**Computed defect formation energy, maximum shift of a host atom and density of states near the Fermi level of point defects in crystals that contain carbon**

Listed here are 8 point defects in crystals that contain carbon, each with its defect formation energy, maximum shift of a host atom and density of states near the Fermi level as calculated in Quantum ESPRESSO 7.5 at the PBEsol level.

| crystal | crystal structure | defect | defect formation energy (eV) | max. shift of a host atom (Å) | DOS within 0.4 eV of the Fermi level (states/eV per atom) |
|---|---|---|---|---|---|
| Nb2C | Pnma | C vacancy, cell of 23 atoms | 3.041 | 0.068 | 0.601 |
| Ti2CN | R-3m | N-on-C antisite, cell of 28 atoms | −2.067 | 0.009 | 0.321 |
| WMoSi2C4 | P3m1 | C vacancy (next to 3 Mo and 1 Si), cell of 31 atoms | 0.729 | 0.079 | 0.318 |
| Ti6CN5 | P2/m | Ti vacancy (site 3 of 4), cell of 23 atoms | 5.120 | 0.084 | 0.305 |
| HfNb2CN2 | P-3m1 | Hf vacancy, cell of 23 atoms | 2.440 | 0.099 | 0.287 |
| Nb2PC | P6_3/mmc | Nb vacancy, cell of 31 atoms | 4.005 | 0.069 | 0.281 |
| Zr2CS | P6_3/mmc | H interstitial, cell of 33 atoms | 0.966 | 0.180 | 0.241 |
| TiSiGeC | P3m1 | Ge interstitial, cell of 37 atoms | 1.078 | 3.212 | 0.218 |

Crystals with a larger maximum shift of a host atom mostly have a lower density of states near the Fermi level, although the trend is not strict. The tendency does not hold for the Ti vacancy in Ti6CN5 and the Nb vacancy in Nb2PC. Although the maximum shift of a host atom of the Ti vacancy in Ti6CN5 is larger (0.084 Å against 0.069 Å), its density of states near the Fermi level is higher than that of the Nb vacancy in Nb2PC (0.305 states/eV per atom against 0.281 states/eV per atom). The maximum shift of a host atom ranges from 0.009 Å for the N-on-C antisite in Ti2CN up to 3.212 Å for the Ge interstitial in TiSiGeC. All defects here are neutral, and the energies are given for atoms exchanged with the pure elements.